The table below lists the surface energy and mean nearest-neighbour distance of 11 films with (0001) faces, all calculated with PET-OMat-S in UPET 0.3.1.

```
crystal       crystal structure    film  surface energy (J/m²)  mean nearest-neighbour distance (Å)
SiO2(0001)               P3_221   9.1 Å                   2.24                                1.599
MnCo2(0001)           CdI2 type   6.0 Å                   2.17                                2.412
Rh(0001)                    hcp   4.4 Å                   1.97                                2.621
Ni(0001)                    hcp  18.1 Å                   1.95                                2.469
WSi2(0001)               P6_222  13.3 Å                   1.60                                2.517
Mo3Sn(0001)            P6_3/mmc   4.7 Å                   1.52                                2.660
Cu(0001)                    hcp  14.9 Å                   1.40                                2.550
Sc(0001)                    hcp  15.3 Å                   1.07                                3.153
Pt2Si3(0001)           P6_3/mmc  18.1 Å                   1.05                                2.460
In(0001)                   R-3m   5.7 Å                   0.30                                3.347
LaCl3(0001)              P6_3/m   8.8 Å                   0.27                                2.813
```

If the crystals are compared in pairs, the one with the higher surface energy mostly has the smaller mean nearest-neighbour distance. An exception is found in Rh(0001) and Pt2Si3(0001), where the crystal with the higher surface energy, Rh(0001) (1.97 J/m² against 1.05 J/m²), has the larger mean nearest-neighbour distance, 2.621 Å against 2.460 Å.